Computed Poisson's ratio and density across a set of crystals that contain cadmium

Listed here are 10 crystals that contain cadmium together with their Poisson's ratio and density, which were obtained from r2SCAN calculations in the unnamed code.

```
crystal	structure	Poisson's ratio	density (g/cm³)
Ti3CdC	Pm-3m	0.214	5.91
CsCd4P3	R-3m	0.269	5.33
CdP2	I4_122	0.271	4.30
CdTe	R3m	0.346	5.65
Zn2Cd3Hg3Se8	Cmm2	0.355	6.44
BeCdHgSe3	P3m1	0.358	6.20
Mg2Cd3S5	I-4m2	0.360	3.74
MgCdTe2	P-3m1	0.389	5.93
Ca2CdHgS4	P3m1	0.417	3.82
ZnCdO2	Cmmm	0.418	5.99
```

Comparing the Poisson's ratio with the density across the table reveals no systematic trend. Across the table, the density ranges from 3.74 g/cm³ for Mg2Cd3S5 to 6.44 g/cm³ for Zn2Cd3Hg3Se8.